## A worked example: density of states near the Fermi level and bulk modulus in crystals with the Heusler structure

Each row of the table is one of 9 crystals with the Heusler structure, and the columns give the density of states near the Fermi level and bulk modulus. These values were obtained by calculation with LDA in GPAW.

```
crystal,DOS within 0.2 eV of the Fermi level (states/eV per atom),bulk modulus (GPa)
TiGaNi2,0.8,205.33
TiNi2Sn,0.6,190.99
HfAlPd2,0.6,185.82
Al2NiMo,0.8,179.00
Mn2AuPd,0.7,163.55
TiAlCu2,0.4,161.54
Zn2AgAu,0.2,147.39
Li2AuPd,0.2,93.41
Li2AgAu,0.3,70.17
```

Start by finding the ends of the range. TiGaNi2 has the highest bulk modulus in the table, 205.33 GPa, and Li2AgAu has the lowest bulk modulus, 70.17 GPa. In this table, density of states near the Fermi level and bulk modulus tend to move in the same direction, with a higher density of states near the Fermi level in most cases pairing with a higher bulk modulus. Not every pair follows this rule. Al2NiMo has a higher density of states near the Fermi level than TiNi2Sn (0.8 states/eV per atom against 0.6 states/eV per atom), yet its bulk modulus is lower: 179.00 GPa against 190.99 GPa. Averaged over the 4 crystals that contain gold, the bulk modulus is 118.63 GPa, compared with 184.54 GPa for the remaining crystals.